The table lists the density of states near the Fermi level, surface energy and work function of 11 films that contain silicon. We calculate all values with PBEsol in the unnamed code.

| crystal | crystal structure | film | DOS within 0.2 eV of the Fermi level (states/eV per atom) | surface energy (J/m²) | work function (eV) |
|---|---|---|---|---|---|
| BaPt4Si4(001) | I4/m | 9.2 Å | 0.35 | 1.2 | 4.337 |
| NiIr2Si6(100) | I4/mmm | 5.9 Å | 0.37 | 1.6 | 4.889 |
| ZrHfSi2(010) | P2_1/m | 5.6 Å | 0.41 | 2.1 | 3.839 |
| CoSi2(110) | fluorite | 9.4 Å | 0.55 | 2.0 | 4.962 |
| HfNiSi2(100) | Pmn2_1 | 5.7 Å | 0.60 | 1.7 | 4.307 |
| CoCuSi2(010) | Pmc2_1 | 5.6 Å | 0.63 | 1.9 | 4.148 |
| Nb2VSi6(001) | C222 | 13.0 Å | 0.70 | 2.4 | 3.922 |
| TiSiGe(001) | C2/c | 8.6 Å | 0.81 | 1.9 | 3.884 |
| FeMoSi2(100) | P2_1 | 9.3 Å | 0.84 | 3.0 | 3.944 |
| Hf3Si2(101) | P4/mbm | 6.4 Å | 0.87 | 2.6 | 3.758 |
| ThOs2Si2(100) | I4/mmm | 6.3 Å | 0.91 | 2.6 | 4.356 |

The surface energy and the density of states near the Fermi level follow a common trend: where the surface energy is higher, the density of states near the Fermi level is usually higher too. One exception is ZrHfSi2(010): its surface energy is higher than that of CoCuSi2(010) (2.1 J/m² against 1.9 J/m²), yet its density of states near the Fermi level is lower (0.41 states/eV per atom against 0.63 states/eV per atom). With 3.0 J/m², FeMoSi2(100) reaches the highest surface energy of the set. BaPt4Si4(001) marks the other end with 1.2 J/m².